GPAW 26.7.0 calculations at the PBEsol+D3(BJ) level gave the distance to the site's neighbours and change in volume per atom of 10 point defects in crystals that contain aluminium shown in the table.

\begin{tabular}{lrrrr}
\hline
crystal & crystal structure & defect & mean distance to neighbours (Å) & change in volume (\%) \\
\hline
AlGaIn2P4 & Pm & 25\% Si & 2.495 & 2.275 \\
AlGa2AsP2 & P3m1 & Si-doped, cell of 24 atoms & 2.340 & -0.807 \\
AlGa3Sb4 & P3m1 & 25\% Sn & 2.629 & 0.001 \\
GaAlP2 & P3m1 & Si-doped, cell of 36 atoms & 2.388 & 0.549 \\
Al2PN & R3m & C-doped, cell of 28 atoms & 1.995 & -0.187 \\
Al4TeSe2S & P3m1 & 25\% Sn, +0.75\% biaxial strain in the (0001) plane & 2.673 & 0.410 \\
Al2Ga4As3P3 & P3m1 & Ge-doped, cell of 36 atoms & 2.420 & 0.631 \\
Al5GaAs3P3 & P3m1 & S-doped, cell of 36 atoms & 2.419 & -0.290 \\
Al5GaN6 & R3 & 16.7\% C & 1.969 & 2.835 \\
Al2Ga3InP6 & Pmm2 & 16.7\% S & 2.364 & -0.010 \\
\hline
\end{tabular}

No clear relation between the distance to the site's neighbours and the change in volume per atom can be seen in this table. The distance to the site's neighbours of C-doped Al2PN is 1.995 Å and that of Al5GaN6 with 16.7% C is 1.969 Å, almost equal. Their changes in volume per atom differ clearly, -0.187 % against 2.835 %. Separating the 3 crystals that contain arsenic from the others gives mean changes in volume per atom of -0.155 % and 0.839 %, respectively.